# Crystals of space group P-3m1, elastic constant C33 and linear thermal expansion coefficient at 300 K

This table lists the elastic constant C33 and linear thermal expansion coefficient at 300 K of 11 crystals of space group P-3m1, which I calculated with PBEsol in VASP.

```
crystal   C33 (GPa)  linear thermal expansion at 300 K (×10⁻⁶/K)
BaCd2As2       85.3                                        14.30
AgPt          293.4                                        11.48
ScIn2N3       354.2                                         9.64
InAuPd2       279.5                                        15.95
CuPtSb2       195.6                                        12.41
SrIn2H2        47.3                                        24.57
Sn3Te2S        69.9                                        23.33
Si3Ge         200.7                                         2.87
CaCd2As2       87.4                                        15.27
Sc2AlN3       482.8                                         7.84
Ca3Bi2         31.7                                        19.69
```

The linear thermal expansion coefficient at 300 K ranges from 2.87 ×10⁻⁶/K for Si3Ge up to 24.57 ×10⁻⁶/K for SrIn2H2. Crystals with a higher elastic constant C33 mostly have a smaller linear thermal expansion coefficient at 300 K. This does not hold for AgPt and Si3Ge: AgPt has the higher elastic constant C33 of the two, 293.4 GPa against 200.7 GPa, and still the larger linear thermal expansion coefficient at 300 K, 11.48 ×10⁻⁶/K against 2.87 ×10⁻⁶/K.